Minimum direct gap and formation energy of crystals of four elements

The table that follows gathers 12 crystals of four elements together with their minimum direct gap and formation energy. The values are not measured but calculated, with PBE as implemented in VASP. The mean atomic mass in the table is not a result of the calculations. It follows directly from the chemical formula.

```
crystal     structure  mean atomic mass (u)  minimum direct gap (eV)  formation energy (eV/atom)
AlGaBSb3       C222_1                 78.80                    0.479                        0.10
Ti2SnPb3O9       P4mm                 65.34                    2.378                       -2.01
Cu6TeSCl2          C2                 61.18                    0.709                       -0.14
VGaSb4S10          Cm                 58.02                    0.764                       -0.31
HfSi2SnO8          P2                 40.11                    3.315                       -2.45
NaCdAsO4         Pnma                 39.19                    2.138                       -1.47
MgZr4ZnO10       Amm2                 38.41                    4.394                       -3.07
HfSi2GeO8          P2                 36.27                    3.425                       -2.46
YSc2AlO6           R3                 30.18                    4.426                       -3.33
ScGa3B4O12        R32                 24.47                    3.647                       -2.31
CaLi3MnN3         R-3                 19.73                    1.000                       -0.71
NaLiAl2O4          Pc                 18.49                    4.375                       -2.65
```

The minimum direct gap ranges from 0.479 eV for AlGaBSb3 to 4.426 eV for YSc2AlO6. I find that formation energy and minimum direct gap tend to move in opposite directions: where the formation energy is higher, the minimum direct gap is usually smaller.

Consider ScGa3B4O12 and HfSi2SnO8. The formation energy is -2.31 eV/atom for ScGa3B4O12 and -2.45 eV/atom for HfSi2SnO8, so ScGa3B4O12 has the higher formation energy. Its minimum direct gap, however, is larger: 3.647 eV, as against 3.315 eV. Averaged over the 8 crystals that contain oxygen, the minimum direct gap is 3.512 eV. For the remaining crystals the mean is 0.738 eV.